### Summary of minimum direct gap, electron affinity and ionisation energy for films with (001) faces

Listed below are 10 films with (001) faces together with their minimum direct gap, electron affinity and ionisation energy. Each value comes from a calculation with r2SCAN in GPAW 26.7.0. The crystal structures had been relaxed with PBEsol before these calculations were run.

\begin{tabular}{lrrrrr}
\hline
crystal & crystal structure & film & minimum direct gap (eV) & electron affinity (eV) & ionisation energy (eV) \\
\hline
CsKH2(001) & – & 11 Å, Cs at the surface & 2.8 & 0.3 & 2.1 \\
RbKH2(001) & – & 11 Å, Rb at the surface & 3.7 & 0.4 & 3.3 \\
KH(001) & – & 11 Å, K at the surface & 4.1 & 0.4 & 4.0 \\
Rb2CaH4(001) & I4/mmm & 21.9 Å & 3.6 & 0.6 & 4.2 \\
TlHgSe(001) & – & 7 Å, Tl at the surface & 0.7 & 3.7 & 4.4 \\
NaH(001) & rock salt & 21.6 Å & 4.3 & 0.6 & 4.4 \\
PbSe(001) & rock salt & 12.3 Å & 1.2 & 3.3 & 4.5 \\
Os3Te2Se4(001) & – & 9 Å, Te at the surface & 0.4 & 4.4 & 4.7 \\
Cu4Au2S3(001) & – & 8 Å, Au at the surface & 1.1 & 3.6 & 4.7 \\
NaBH4(001) & P4\_2/nmc & 14.5 Å & 6.6 & 0.5 & 7.1 \\
\hline
\end{tabular}

The largest minimum direct gap in the table belongs to NaBH4(001) (6.6 eV), and the smallest belongs to Os3Te2Se4(001) (0.4 eV). In most cases, a larger electron affinity goes together with a smaller minimum direct gap. One exception: NaH(001) has a larger electron affinity than CsKH2(001) (0.6 eV against 0.3 eV), while the minimum direct gap of NaH(001) is larger (4.3 eV against 2.8 eV). Taking the 6 crystals that contain hydrogen as one group, their mean minimum direct gap is 4.2 eV. The remaining crystals have a mean of 0.8 eV.